**Crystals of space group R3: effective hole masses**

For 7 crystals of space group R3, I calculated effective hole masses with PBE in GPAW 26.7.0, and the table collects them. The crystal structures had been relaxed with PBEsol before these calculations. Mean atomic mass in the table comes from the formula, not from the calculations.

```
crystal	hole mass (mₑ)	mean atomic mass (u)
ScAl3O6	1.2	22.19
ScAlO3	1.3	23.99
MgZnSi2O6	2.2	24.18
Li2MoSnO6	1.7	32.45
MgZnGe2O6	2.3	33.09
MgZnSn2O6	2.0	42.31
MgCdGeSnO6	2.4	42.40
```

Mostly, the crystals with a higher mean atomic mass also show a larger effective hole mass. Li2MoSnO6 goes against this: its mean atomic mass is higher than that of MgZnSi2O6 (32.45 u against 24.18 u), yet its effective hole mass is smaller, 1.7 mₑ against 2.2 mₑ.